## Calculated band gaps of crystals of space group Pm that contain germanium

We calculated the band gaps of 8 crystals of space group Pm that contain germanium with vdW-DF, using SIESTA 5.4.2, and the results are collected in the following table. These calculations were performed on structures relaxed earlier with PBEsol. The values of the mean atomic mass derive from the formula of each crystal, not from the calculations.

| crystal | mean atomic mass (u) | band gap (eV) |
|---|---|---|
| Hf2Si3GeN8 | 44.7 | 2.34 |
| Si3GeSn2N8 | 36.2 | 2.16 |
| HfSi3GeSnN8 | 40.4 | 2.08 |
| GeSnTe2 | 111.6 | 0.15 |
| Pd3PtSi2Ge2 | 89.5 | 0.00 |
| Pd3PtGe2Sn2 | 112.1 | 0.00 |
| V2Pd3PtGe2 | 95.2 | 0.00 |
| Ga2Pd3PtGe2 | 99.9 | 0.00 |

As a rule, though not without exceptions, crystals whose mean atomic mass is higher have a smaller band gap. An exception is GeSnTe2: its mean atomic mass (111.6 u) is higher than that of Pd3PtSi2Ge2 (89.5 u), yet its band gap (0.15 eV) is larger than that of Pd3PtSi2Ge2 (0.00 eV). The mean band gap is 2.19 eV for the 3 crystals that contain nitrogen and 0.03 eV for the rest of the set.